Calculations with PET-MAD-S 1.6 in UPET 0.3.1 give the maximum zone-centre phonon frequency without LO shift, density and Poisson's ratio of 13 crystals that contain cadmium, collected in the table below.

```
crystal             max. phonon at Γ, no LO shift (cm⁻¹)  density (g/cm³)  Poisson's ratio
Na2CdSiS4 (I-42m)                                 519.08            2.704             0.40
CaCdF4 (Pmmn)                                     396.19            4.784             0.35
Zn5Cd2S7 (R3m)                                    353.71            4.354             0.33
Cd2Sn2AsP3 (C2)                                   325.98            4.994             0.31
Sc4ZnCdSe8 (C2)                                   295.42            4.054             0.33
Cd4TeSeS2 (P3m1)                                  290.48            5.255             0.36
CdPbP2 (R3m)                                      287.07            5.829             0.32
Mg2Cd3Te3Se2 (Cm)                                 282.25            4.876             0.34
Cd7Te5SeS (Cm)                                    249.79            5.575             0.36
Zn2Cd3HgTe6 (P3m1)                                190.71            6.018             0.35
Cs2CdPbBr6 (Fm-3m)                                176.31            4.687             0.31
Lu2ScCd9 (P-3m1)                                  175.27            8.753             0.33
YCd (CsCl type)                                   130.61            6.403             0.29
```

Lu2ScCd9 tops the list for density with 8.753 g/cm³, while Na2CdSiS4 comes last with 2.704 g/cm³. By and large, the higher the maximum zone-centre phonon frequency without LO shift, the lower the density.

The tendency has exceptions, among them Cd4TeSeS2 and Cs2CdPbBr6. Although the maximum zone-centre phonon frequency without LO shift of Cd4TeSeS2 is higher, at 290.48 cm⁻¹ against 176.31 cm⁻¹, its density is higher: 5.255 g/cm³ against 4.687 g/cm³. The comparison of CaCdF4 with Sc4ZnCdSe8 runs against the trend as well. Although CaCdF4 has the higher maximum zone-centre phonon frequency without LO shift (396.19 cm⁻¹ versus 295.42 cm⁻¹), the density of CaCdF4, at 4.784 g/cm³, is higher than the 4.054 g/cm³ found for Sc4ZnCdSe8. Cs2CdPbBr6 and Lu2ScCd9 have nearly the same maximum zone-centre phonon frequency without LO shift, 176.31 cm⁻¹ and 175.27 cm⁻¹, but clearly different densities: 4.687 g/cm³ and 8.753 g/cm³.